Calculated values of elastic constant C33 and shear modulus across crystals of space group R-3 that contain oxygen

For 11 crystals of space group R-3 that contain oxygen, the table reports the elastic constant C33 and shear modulus. All entries come from PBEsol calculations that we run in the unnamed plane-wave code. These results say nothing about whether all the crystals can be made, and several of them are so far only hypothetical.

```json
[
  {"crystal": "LiBiO3", "C33 (GPa)": 81, "shear modulus (GPa)": 19.2},
  {"crystal": "MgMnC2O6", "C33 (GPa)": 134, "shear modulus (GPa)": 54.0},
  {"crystal": "CdPbO3", "C33 (GPa)": 140, "shear modulus (GPa)": 37.9},
  {"crystal": "In2O3", "C33 (GPa)": 164, "shear modulus (GPa)": 59.8},
  {"crystal": "Mg6TeSeO12", "C33 (GPa)": 212, "shear modulus (GPa)": 73.9},
  {"crystal": "Lu3GaO6", "C33 (GPa)": 218, "shear modulus (GPa)": 68.9},
  {"crystal": "Lu6AlGaO12", "C33 (GPa)": 226, "shear modulus (GPa)": 73.0},
  {"crystal": "GaInO3", "C33 (GPa)": 273, "shear modulus (GPa)": 74.7},
  {"crystal": "ScGaO3", "C33 (GPa)": 291, "shear modulus (GPa)": 82.1},
  {"crystal": "Li2NbVO6", "C33 (GPa)": 292, "shear modulus (GPa)": 103.2},
  {"crystal": "MgSiO3", "C33 (GPa)": 348, "shear modulus (GPa)": 124.1}
]
```

The shear modulus ranges from 19.2 GPa for LiBiO3 to 124.1 GPa for MgSiO3. A higher elastic constant C33 mostly goes with a higher shear modulus in this set. One exception is CdPbO3: its elastic constant C33 is higher than that of MgMnC2O6 (140 GPa against 134 GPa), yet its shear modulus is lower (37.9 GPa against 54.0 GPa).